In the following table, 8 crystals of space group I-43m are compared by their mean nearest-neighbour distance and density. These values come from calculations with MACE-MPA-0 in MACE. The mean atomic mass does not come from the calculations, since it is fixed by the chemical formula.

```
crystal    mean nearest-neighbour distance (Å)  density (g/cm³)  mean atomic mass (u)
Eu3In4Pt4                               2.8057            10.02                154.13
TaTl3Se4                                2.7293             7.37                138.75
NbTl3Se4                                2.7292             6.85                127.74
VTl3Se4                                 2.6320             6.86                122.50
TaTl3S4                                 2.6182             6.55                115.29
Na3SbSe4                                2.7406             3.85                 63.33
La3Sb5O12                               2.0664             5.56                 60.88
Na3SbS4                                 2.5950             2.75                 39.87
```

Eu3In4Pt4 has the largest mean nearest-neighbour distance in the table (2.8057 Å), while the smallest mean nearest-neighbour distance belongs to La3Sb5O12 (2.0664 Å). On the whole, the mean nearest-neighbour distance tends to be larger where the mean atomic mass is higher. An exception is NbTl3Se4: its mean atomic mass is higher than that of Na3SbSe4 (127.74 u against 63.33 u), yet its mean nearest-neighbour distance is smaller (2.7292 Å against 2.7406 Å). The series VTl3Se4 2.6320 Å, NbTl3Se4 2.7292 Å, TaTl3Se4 2.7293 Å changes only one element, which moves down a group of the periodic table. The mean nearest-neighbour distance increases at each step.